## Table of formation energy, band gap, mean nearest-neighbour distance and density for crystals of space group Cm that contain arsenic

GPAW 26.7.0 calculations at the r2SCAN level provide the formation energy, band gap, mean nearest-neighbour distance and density listed here for 12 crystals of space group Cm that contain arsenic.

| crystal | formation energy (eV/atom) | band gap (eV) | mean nearest-neighbour distance (Å) | density (g/cm³) |
|---|---|---|---|---|
| Tl3AsSe2S | -0.383 | 0.925 | 2.64 | 7.138 |
| NbMoAs4 | -0.435 | 0.000 | 2.59 | 7.677 |
| TaNbW2As8 | -0.331 | 0.000 | 2.58 | 9.764 |
| TaNbMo2As8 | -0.428 | 0.000 | 2.58 | 8.388 |
| Ta2Nb4AsP5 | -1.023 | 0.000 | 2.54 | 8.245 |
| Ga4SbAs3 | -0.365 | 0.210 | 2.48 | 5.342 |
| AlGa4SbAs4 | -0.433 | 0.781 | 2.48 | 5.034 |
| AlGa2As3 | -0.513 | 1.263 | 2.46 | 4.724 |
| Al6Ga2As7P | -0.597 | 1.811 | 2.44 | 3.929 |
| Ga4As3P | -0.466 | 1.240 | 2.42 | 4.981 |
| Al8AsP7 | -0.738 | 1.830 | 2.38 | 2.524 |
| InB2Bi2As | 0.462 | 0.000 | 2.29 | 7.793 |

Band gap averages 1.421 eV among the 4 crystals that contain aluminium and 0.297 eV among the others. Where the band gap is larger, the density tends to be lower. Against the tendency, Tl3AsSe2S has a larger band gap than Ga4SbAs3 (0.925 eV against 0.210 eV) and still a density that is higher, 7.138 g/cm³ against 5.342 g/cm³.